The values in the table come from r2SCAN calculations in VASP 6.6.1 and give the density of states near the Fermi level and change in volume per atom of 11 point defects in crystals that contain gold.

| crystal | crystal structure | defect | DOS within 0.4 eV of the Fermi level (states/eV per atom) | change in volume (%) |
|---|---|---|---|---|
| Ti3Au | Pm-3n | 25% Ni | 1.1 | −2.3 |
| AuSb2 | Pa-3 | Si-doped, cell of 24 atoms | 0.4 | −2.1 |
| AuPd | R-3m | Cu-doped, cell of 32 atoms | 0.7 | −1.0 |
| AuPt3 | Cmmm | Zn-doped, cell of 32 atoms | 1.0 | −0.8 |
| Zr3Au | Pm-3n | Pd-doped, cell of 32 atoms | 1.0 | −0.2 |
| Cu2AuSn | Amm2 | 12.5% Li | 0.3 | 0.1 |
| Cs4Au7Sn2 | R-3m | In-doped, cell of 26 atoms | 0.2 | 0.3 |
| AgAuPd4Sn4 | Pm | 25% Sb | 0.3 | 0.8 |
| SrAu5 | P6/mmm | 25% Cs | 0.3 | 1.8 |
| Ga2Au | antifluorite | Hg-doped, cell of 24 atoms | 0.3 | 2.1 |
| Be4CdAu3 | R3 | 25% Zn | 0.2 | 7.6 |

Crystals with a higher density of states near the Fermi level tend to have a smaller change in volume per atom, though the relation is not strict. Hg-doped Ga2Au and In-doped Cs4Au7Sn2 go against this tendency: Hg-doped Ga2Au has the higher density of states near the Fermi level (0.3 states/eV per atom against 0.2 states/eV per atom), yet its change in volume per atom is larger (2.1 % against 0.3 %). The same happens for Pd-doped Zr3Au and Si-doped AuSb2. Here Pd-doped Zr3Au has the higher density of states near the Fermi level of the two, 1.0 states/eV per atom against 0.4 states/eV per atom for Si-doped AuSb2, and yet its change in volume per atom is larger, at −0.2 % compared with −2.1 %. The change in volume per atom is largest for Be4CdAu3 with 25% Zn, at 7.6 %, and smallest for Ti3Au with 25% Ni, at −2.3 %.